Calculated lattice parameter a and density of crystals of the CsCl type

The values below are calculated with PET-OMat-S in UPET and cover the lattice parameter a and density of 17 crystals of the CsCl type.

| crystal | a (Å) | density (g/cm³) |
|---|---|---|
| ScZn | 3.3541 | 4.9 |
| GdCu | 3.5057 | 8.5 |
| AgCl | 3.4274 | 5.9 |
| MnPd | 3.1216 | 8.8 |
| NaI | 4.0650 | 3.7 |
| LiNb | 3.1302 | 5.4 |
| GdMg | 3.8347 | 5.3 |
| TaAl | 3.2234 | 10.3 |
| BaLi | 4.4181 | 2.8 |
| CaTe | 3.9264 | 4.6 |
| CdCu | 3.1938 | 9.0 |
| LuMg | 3.7268 | 6.4 |
| CoPd | 2.9945 | 10.2 |
| FeW | 3.0096 | 14.6 |
| InPd | 3.3076 | 10.2 |
| BaIn | 4.2814 | 5.3 |
| AgPt | 3.2170 | 15.1 |

The lattice parameter a ranges from 2.9945 Å for CoPd to 4.4181 Å for BaLi. In most cases, the crystal with the larger lattice parameter a has the lower density. Compared with MnPd, TaAl has a larger lattice parameter a (3.2234 Å against 3.1216 Å) but a higher density (10.3 g/cm³ against 8.8 g/cm³), contrary to the trend. Separating the 3 crystals that contain palladium from the rest gives mean values of lattice parameter a of 3.1412 Å and 3.5938 Å, respectively.